Table of formation energy and volume per atom for crystals that contain niobium

Listed here are 12 crystals that contain niobium with their formation energy and volume per atom. I obtained every value from rVV10 calculations run in the unnamed code.

| crystal | structure | formation energy (eV/atom) | volume per atom (Å³) |
|---|---|---|---|
| NbMoS4 | Cm | -1.06 | 19.1 |
| NbRuS4 | P-6m2 | -0.72 | 19.1 |
| Nb3SeS5 | R3 | -1.08 | 20.4 |
| Nb2WMoSe4S4 | Pm | -0.84 | 20.8 |
| NbWSe2S2 | Pm | -0.82 | 20.8 |
| NbMo2Sn2S10 | P-3m1 | -0.64 | 20.8 |
| NbMo3Se8 | Pmm2 | -0.64 | 21.7 |
| Nb2Sn3S10 | C2/m | -0.73 | 23.2 |
| NbReTeSe3 | P3m1 | -0.30 | 23.4 |
| ZrNbTe2S2 | P-6m2 | -0.83 | 24.3 |
| NbWMo2Te8 | P-6m2 | -0.17 | 27.0 |
| NbMoTe4 | P-6m2 | -0.27 | 27.3 |

Of all entries, NbWMo2Te8 shows the highest formation energy (-0.17 eV/atom) and Nb3SeS5 the lowest (-1.08 eV/atom). Crystals with a higher formation energy mostly have a larger volume per atom as well. The tendency does not hold for NbMo2Sn2S10 and ZrNbTe2S2. Although NbMo2Sn2S10 has the higher formation energy, -0.64 eV/atom compared with -0.83 eV/atom, its volume per atom of 20.8 Å³ is smaller than the 24.3 Å³ of ZrNbTe2S2.